### Energy of the first bright exciton and refractive index at 589 nm with excitons across crystals that contain oxygen

The table below covers 10 crystals that contain oxygen. The energy of the first bright exciton and refractive index at 589 nm with excitons in it were calculated with HSE06+BSE, using VASP. One thing to keep in mind: the structures were relaxed beforehand with a different method, r2SCAN. Unlike the other values, the mean atomic mass doesn't come from a calculation. The formula fixes it.

<table>
<tr><th>crystal</th><th>structure</th><th>mean atomic mass (u)</th><th>first bright exciton (eV)</th><th>refractive index at 589 nm, with excitons</th></tr>
<tr><td>BeO</td><td>rock salt</td><td>12.51</td><td>9.754</td><td>1.9</td></tr>
<tr><td>Mg6CdO7</td><td>I4/mmm</td><td>26.45</td><td>4.117</td><td>1.8</td></tr>
<tr><td>Mg2TiSnO6</td><td>R3</td><td>31.12</td><td>4.134</td><td>2.1</td></tr>
<tr><td>SnSiO4</td><td>P312</td><td>35.13</td><td>2.845</td><td>1.7</td></tr>
<tr><td>K3SbO4</td><td>P-43n</td><td>37.88</td><td>3.338</td><td>1.8</td></tr>
<tr><td>TiZn2SnO6</td><td>R3</td><td>39.33</td><td>4.108</td><td>2.3</td></tr>
<tr><td>ZrO2</td><td>Pbcn</td><td>41.07</td><td>5.495</td><td>2.2</td></tr>
<tr><td>MgTi2PbO6</td><td>Pmm2</td><td>42.32</td><td>3.894</td><td>2.3</td></tr>
<tr><td>BaTiO3</td><td>Amm2</td><td>46.64</td><td>3.763</td><td>2.4</td></tr>
<tr><td>BaWO4</td><td>I4_1/a</td><td>64.19</td><td>4.655</td><td>1.9</td></tr>
</table>

Knowing the mean atomic mass of a crystal in this table doesn't really tell you much about its energy of the first bright exciton. The energy of the first bright exciton spans from 2.845 eV for SnSiO4 up to 9.754 eV for BeO.